12 aluminium-doped crystals, each with its substitution energy and distance to the site's neighbours. The numbers come from my PET-OMAD-S calculations in UPET 0.3.1.

| crystal | crystal structure | defect | substitution energy (eV) | mean distance to neighbours (Å) |
|---|---|---|---|---|
| HfSiSn2O8 | Cmm2 | Al-doped, cell of 48 atoms | -2.1 | 1.97 |
| Mo5Si3 | I4/mcm | Al-doped, cell of 48 atoms | 0.8 | 2.58 |
| Ga4AsP3 | P-4m2 | Al-doped, cell of 32 atoms | -0.3 | 2.40 |
| WGe2 | I4/mmm | Al-doped, cell of 27 atoms | -0.4 | 2.71 |
| GeSiC2 | R3m | Al-doped, cell of 28 atoms | 0.4 | 2.02 |
| WSi2 | Immm | Al-doped, −0.5% biaxial strain in the (100) plane, cell of 27 atoms | 0.3 | 2.62 |
| Pb2SeS | R-3m | Al-doped, cell of 28 atoms | -0.3 | 2.57 |
| WSiC2 | P6_3mc | Al-doped, cell of 32 atoms | 0.4 | 1.99 |
| W | bcc | Al-doped, cell of 32 atoms | 0.2 | 2.75 |
| HfSiC2 | R3m | Al-doped, cell of 48 atoms | 0.7 | 2.08 |
| Si3Ge | C2/m | Al-doped, cell of 32 atoms | 0.5 | 2.43 |
| TiTa2Si2 | P4/mbm | Al-doped, cell of 30 atoms | 1.2 | 2.63 |

In this table the distance to the site's neighbours does not follow the substitution energy in any clear way.

Defect energies are for neutral defects, with atoms exchanged with the pure elements.